## Table of effective hole mass and band gap for crystals of four elements

The table lists the effective hole mass and band gap of 11 crystals of four elements, calculated with r2SCAN+rVV10 in the unnamed code. The crystal structures were relaxed beforehand with a different method, rVV10. Unlike the other columns, the mean atomic mass is fixed by the formula alone.

<table>
<tr><th>crystal</th><th>mean atomic mass (u)</th><th>hole mass (mₑ)</th><th>band gap (eV)</th></tr>
<tr><td>Ge4Te2SeS (Pm)</td><td>82.1</td><td>0.51</td><td>0.9</td></tr>
<tr><td>Pt2Sn2Se5S3 (Pm)</td><td>93.2</td><td>0.44</td><td>0.6</td></tr>
<tr><td>Ge3SnSe2S2 (Pm)</td><td>69.8</td><td>0.54</td><td>1.3</td></tr>
<tr><td>GeSnBi4Te8 (C2/m)</td><td>146.3</td><td>0.10</td><td>0.6</td></tr>
<tr><td>VCuH4O4 (P-1)</td><td>18.3</td><td>2.07</td><td>0.7</td></tr>
<tr><td>GeBi2Te2S2 (R3m)</td><td>115.7</td><td>1.41</td><td>0.6</td></tr>
<tr><td>LiCoH4O4 (P-1)</td><td>13.4</td><td>5.08</td><td>2.0</td></tr>
<tr><td>Pb4Te2SeS (Pm)</td><td>149.4</td><td>0.18</td><td>0.8</td></tr>
<tr><td>Ge6Sn2Te3Se5 (Pm)</td><td>90.7</td><td>0.31</td><td>0.7</td></tr>
<tr><td>VFeP2S6 (C2)</td><td>36.1</td><td>3.93</td><td>1.0</td></tr>
<tr><td>Sn4Te2SeS (Pm)</td><td>105.1</td><td>0.37</td><td>0.7</td></tr>
</table>

LiCoH4O4 has the largest effective hole mass in the table, 5.08 mₑ, and GeSnBi4Te8 the smallest, 0.10 mₑ. The mean atomic mass and the effective hole mass tend to move in opposite directions. Where the mean atomic mass is higher, the effective hole mass is mostly smaller. One exception is GeBi2Te2S2 against Ge6Sn2Te3Se5: GeBi2Te2S2 has the higher mean atomic mass (115.7 u against 90.7 u), yet its effective hole mass is larger (1.41 mₑ against 0.31 mₑ). For Ge4Te2SeS 0.51 mₑ, Sn4Te2SeS 0.37 mₑ, Pb4Te2SeS 0.18 mₑ, where one element moves down its group, each step lowers the effective hole mass.